For 16 point defects in crystals that contain germanium, the change in volume per atom and distance to the site's neighbours were calculated with MACE-MPA-0, using MACE, and are given below.

\begin{tabular}{lrrrr}
\hline
crystal & crystal structure & defect & change in volume (\%) & mean distance to neighbours (Å) \\
\hline
Si3GeO8 & P-4 & Ga-doped, cell of 24 atoms & 3.23 & 1.832 \\
SiGeN2O & Cm & 16.7\% Bi & 2.90 & 2.229 \\
Si3Ge2 & R-3m & Bi-doped, cell of 30 atoms & 2.29 & 2.676 \\
Co3GeSnS2 & R-3m & Li-doped, cell of 28 atoms & 2.01 & 2.850 \\
Pt4Si3Ge & Pm & 8.33\% In & 1.82 & 2.753 \\
Ge3C & C2/m & 3.33\% Sb & 1.58 & 2.248 \\
GeSn & P-3m1 & Sb-doped, cell of 36 atoms & 1.55 & 2.800 \\
Ta3SiGe5 & C2 & Zr-doped, cell of 27 atoms & 1.16 & 2.813 \\
Zr3Ge3N8 & R-3m & C-doped, cell of 28 atoms & 1.07 & 2.061 \\
CdGeP2 & I-42d & 12.5\% In & 0.39 & 2.601 \\
HfGeSn2N4 & Cm & 12.5\% Sb & 0.29 & 2.165 \\
Ni2SiGe & Pmc2\_1 & 12.5\% Co & 0.09 & 2.523 \\
TiNbGe4 & F222 & 25\% Ta & -0.05 & 2.811 \\
Fe3Ge & P6\_3/mmc & 5.56\% Ni & -0.12 & 2.574 \\
SiGe & zinc blende & H-doped, cell of 54 atoms & -0.45 & 2.437 \\
Si4Ge5Sn & Cm & B-doped, cell of 30 atoms & -2.85 & 2.137 \\
\hline
\end{tabular}

The largest distance to the site's neighbours in the table, 2.850 Å, was found for Li-doped Co3GeSnS2. The smallest, 1.832 Å, was found for Ga-doped Si3GeO8. Sorting the crystals by change in volume per atom did not bring the distances to the site's neighbours into any clear order.